**Copper-doped crystals, density of states near the Fermi level and change in volume per atom from calculation**

For 14 copper-doped crystals, the density of states near the Fermi level and change in volume per atom given below were calculated with PBEsol using the unnamed code.

| crystal | crystal structure | defect | DOS within 0.4 eV of the Fermi level (states/eV per atom) | change in volume (%) |
|---|---|---|---|---|
| NiSi | Pmmn | Cu-doped, cell of 32 atoms | 0.3 | 0.61 |
| CrB | Cmcm | Cu-doped, cell of 24 atoms | 0.6 | 0.55 |
| MnNi | P4/mmm | Cu-doped, cell of 36 atoms | 0.9 | 0.44 |
| SrNi2Ge | P6_3/mmc | Cu-doped, cell of 32 atoms | 0.6 | 0.41 |
| ZrNi2Si2 | I4/mmm | Cu-doped, cell of 25 atoms | 0.5 | 0.41 |
| NaFe4Sb12 | Im-3 | Cu-doped, cell of 34 atoms | 0.7 | 0.40 |
| FeIr4 | I4/m | Cu-doped, cell of 30 atoms | 1.0 | 0.15 |
| ZrRu | CsCl type | Cu-doped, cell of 32 atoms | 0.4 | 0.11 |
| MnZnNi6 | P4/mmm | Cu-doped, cell of 32 atoms | 1.2 | -0.27 |
| CoRu | P4/mmm | Cu-doped, cell of 32 atoms | 1.4 | -0.46 |
| PtSi | Pnma | Cu-doped, cell of 32 atoms | 0.3 | -0.60 |
| PtMo3 | Pm-3n | Cu-doped, cell of 32 atoms | 0.9 | -0.69 |
| Al4Ag3 | I4/mmm | Cu-doped, cell of 35 atoms | 0.3 | -0.91 |
| ZnGaAu | P-62m | Cu-doped, cell of 27 atoms | 0.3 | -1.87 |

Among these crystals the change in volume per atom is largest for Cu-doped NiSi (0.61 %) and smallest for Cu-doped ZnGaAu (-1.87 %). No consistent connection between change in volume per atom and density of states near the Fermi level appears in the table. The mean change in volume per atom is 0.32 % for the 5 crystals that contain nickel and -0.37 % for the remainder.